# Notes on crystals of space group I4/mmm: maximum atomic spin moment and density of states near the Fermi level

We look at 16 crystals of space group I4/mmm in this table. The maximum atomic spin moment and density of states near the Fermi level were calculated with LDA, using SIESTA 5.4.2. Before these calculations, the structures had been relaxed with PBEsol.

\begin{tabular}{lrr}
\hline
crystal & max. spin moment of an atom (μB) & DOS within 0.2 eV of the Fermi level (states/eV per atom) \\
\hline
SrCo2P2 & 0.1 & 0.9 \\
TaAl2Co & 0.1 & 1.1 \\
VPd3 & 0.2 & 0.8 \\
ZrRu2N3 & 0.4 & 0.8 \\
Y2NiO4 & 0.5 & 0.4 \\
VCo3 & 0.7 & 1.3 \\
Fe2Si & 1.2 & 0.8 \\
Sr2CoCu2S2O2 & 1.5 & 0.4 \\
CsMn2P2 & 1.7 & 0.7 \\
Co4Pt5 & 1.7 & 1.0 \\
Ba2CoAg2Se2O2 & 1.9 & 0.5 \\
BaCr2As2 & 2.0 & 0.8 \\
Fe4Co4N & 2.3 & 1.1 \\
FeCo4 & 2.4 & 1.1 \\
Fe4Pt & 2.7 & 1.2 \\
BaCrSb2 & 3.3 & 0.7 \\
\hline
\end{tabular}

The 3 crystals that contain barium have a mean maximum atomic spin moment of 2.4 μB. For the others the mean is 1.2 μB. There is no clear link between the density of states near the Fermi level and the maximum atomic spin moment here.